### Crystals of space group Cm that contain tellurium compared by mean nearest-neighbour distance and band gap

Below are 10 crystals of space group Cm that contain tellurium with their mean nearest-neighbour distance and band gap, as calculated using VASP 6.6.1 with PBEsol. Mean atomic masses were derived from the formulas, not obtained from the calculations.

| crystal | mean atomic mass (u) | mean nearest-neighbour distance (Å) | band gap (eV) |
|---|---|---|---|
| Ge4SnTe4Se | 99.86 | 2.797 | 0.30 |
| Na2HgSiTeSe3 | 79.90 | 2.512 | 0.45 |
| NaLiMn3Te4 | 78.35 | 2.736 | 0.00 |
| Zn3HgTe4 | 113.39 | 2.652 | 0.57 |
| Cd5PbTeS5 | 88.10 | 2.563 | 1.18 |
| Pt6Te5S | 153.38 | 2.506 | 0.00 |
| AlGaTe3 | 95.90 | 2.670 | 0.22 |
| Zn5HgTe6 | 107.76 | 2.639 | 0.81 |
| MnZnCd2Te4 | 106.94 | 2.690 | 0.58 |
| Cd5PbTeSeS4 | 92.01 | 2.575 | 1.20 |

There is no evident trend linking band gap to mean nearest-neighbour distance in the data below. Of all entries, Ge4SnTe4Se has the largest mean nearest-neighbour distance at 2.797 Å, while Pt6Te5S has the smallest at 2.506 Å. As a rule, PBEsol gives band gaps below the measured ones.